Computed density, volume per atom and formation energy for crystals that contain antimony

For 9 crystals that contain antimony, the density, volume per atom and formation energy given here were obtained from PBEsol calculations carried out with CP2K 2026.2. The mean atomic mass listed in the table is not a result of the calculations but follows directly from the chemical formula.

| crystal | structure | density (g/cm³) | mean atomic mass (u) | volume per atom (Å³) | formation energy (eV/atom) |
|---|---|---|---|---|---|
| BiSbAs2O10 | P-1 | 5.2 | 45.8 | 14.574 | -0.908 |
| WSb2O6 | Aea2 | 7.1 | 58.2 | 13.569 | -1.664 |
| WSb2S6 | Aea2 | 4.9 | 68.9 | 23.184 | -0.227 |
| AlSb | wurtzite | 4.1 | 74.4 | 30.157 | -0.111 |
| Ga7Sb3As2P2 | P1 | 5.1 | 76.1 | 24.677 | -0.218 |
| La2Al2InSb | Imm2 | 5.9 | 94.7 | 26.639 | -0.574 |
| In5Sb3PN | R3m | 5.6 | 98.4 | 29.164 | 0.154 |
| In6SbAs5 | Cm | 5.5 | 98.8 | 29.959 | -0.160 |
| LuPtSb | half-Heusler | 12.0 | 163.9 | 22.739 | -1.147 |

Among the entries, In5Sb3PN has the highest formation energy at 0.154 eV/atom, while WSb2O6 has the lowest, at -1.664 eV/atom. The volume per atom and the formation energy tend to rise together: where the volume per atom is larger, the formation energy is mostly higher too.

AlSb and In5Sb3PN go against this: AlSb has the larger volume per atom of the two (30.157 Å³ against 29.164 Å³), yet its formation energy is lower (-0.111 eV/atom against 0.154 eV/atom). Similar volumes per atom, 23.184 Å³ for WSb2S6 and 22.739 Å³ for LuPtSb, go here with distinctly different formation energies, -0.227 eV/atom and -1.147 eV/atom.